Table entries give the formation energy, volume per atom and maximum zone-centre phonon frequency without LO shift for 12 crystals of three elements. These values come from SevenNet-l3i5 calculations carried out in SevenNet 0.13.0.

| crystal | structure | formation energy (eV/atom) | volume per atom (Å³) | max. phonon at Γ, no LO shift (cm⁻¹) |
|---|---|---|---|---|
| MnNiBi2 | P-3m1 | 0.0725 | 21.622 | 152.24 |
| Ti2In3Au3 | Amm2 | -0.1902 | 19.265 | 192.40 |
| CdHg4Se5 | Imm2 | -0.2940 | 30.723 | 171.93 |
| Zn3Te2Se | Cmc2_1 | -0.5390 | 27.551 | 193.55 |
| MgHgS2 | P-4m2 | -0.7555 | 25.046 | 317.50 |
| Sc5Al2As7 | C2/m | -1.0011 | 20.146 | 236.69 |
| ZnSnO2 | P3m1 | -1.1543 | 16.076 | 514.91 |
| SnTeO4 | Cmmm | -1.2112 | 13.703 | 604.98 |
| Sc6GaN7 | Immm | -1.6687 | 11.322 | 631.99 |
| Mg2Ge3O8 | P6_3mc | -1.9827 | 10.691 | 733.40 |
| ScIn3O6 | R3 | -2.0421 | 12.937 | 582.61 |
| YNbO4 | I-4m2 | -2.9893 | 15.257 | 661.73 |

- Crystals with a higher formation energy tend to have a lower maximum zone-centre phonon frequency without LO shift.
- The tendency does not hold for Sc6GaN7 and ScIn3O6. Of the two, Sc6GaN7 has the higher formation energy, at -1.6687 eV/atom compared with -2.0421 eV/atom. Its maximum zone-centre phonon frequency without LO shift, however, is higher: 631.99 cm⁻¹ compared with 582.61 cm⁻¹.
- The maximum zone-centre phonon frequency without LO shift ranges from 152.24 cm⁻¹ for MnNiBi2 to 733.40 cm⁻¹ for Mg2Ge3O8.